## Table of lattice parameter a, bulk modulus and density: crystals of the Cu3Au type

For this table we calculated the lattice parameter a, bulk modulus and density of 14 crystals of the Cu3Au type, using SevenNet-0 as implemented in SevenNet.

```
crystal,a (Å),bulk modulus (GPa),density (g/cm³)
Li3In,4.2067,24,3.026
YPb3,4.8916,50,10.080
InPt3,4.0534,194,17.456
Mg3In,4.5038,38,3.412
NiAu3,4.0295,145,16.487
MnPt3,3.9342,222,17.458
CrAu3,4.1173,120,15.296
MnZn3,3.8084,72,7.548
Co3Rh,3.5933,179,10.011
YIn3,4.6551,52,7.133
ThSn3,4.7596,60,9.058
NiRh3,3.7844,269,11.257
Ni3Cu,3.5290,183,9.054
MnPd3,3.9339,92,10.206
```

The highest density in this set belongs to MnPt3 (17.458 g/cm³). The lowest belongs to Li3In (3.026 g/cm³). On the whole, bulk modulus and density rise together here: a higher bulk modulus usually comes with a higher density. An example that goes the other way: the bulk modulus of Ni3Cu (183 GPa) is higher than that of MnPd3 (92 GPa), and still Ni3Cu has a lower density, 9.054 g/cm³ compared with 10.206 g/cm³.